The table below lists the outward shift of the neighbours and maximum shift of a host atom of 6 point defects in crystals that contain tin, all calculated with SevenNet-0 in SevenNet.

| crystal | crystal structure | defect | mean outward shift of neighbours (Å) | max. shift of a host atom (Å) |
|---|---|---|---|---|
| SiSnC2 | P3m1 | C-on-Si antisite (site 3 of 3), cell of 36 atoms | −0.3 | 0.37 |
| Si5Sn | I-4m2 | Sn vacancy, cell of 29 atoms | −0.4 | 0.52 |
| Si5Ge2SnC4 | P3m1 | Si-on-Ge antisite (3-fold site), cell of 36 atoms | −0.1 | 0.10 |
| Si4SnC5 | P3m1 | Sn-on-Si antisite (site 4 of 4), cell of 30 atoms | 0.2 | 0.19 |
| Pt10Si2SnPb | Pmmm | Pt vacancy (site 4 of 4), cell of 27 atoms | 0.0 | 0.13 |
| Ge4SnC3 | P3m1 | C vacancy (site 3 of 3), cell of 31 atoms | 0.4 | 0.43 |

For these entries, knowing the outward shift of the neighbours does not allow the maximum shift of a host atom to be judged in any clear way. Of all entries, the Si-on-Ge antisite in Si5Ge2SnC4 has the smallest maximum shift of a host atom at 0.10 Å, whereas the Sn vacancy in Si5Sn reaches 0.52 Å, the largest maximum shift of a host atom listed.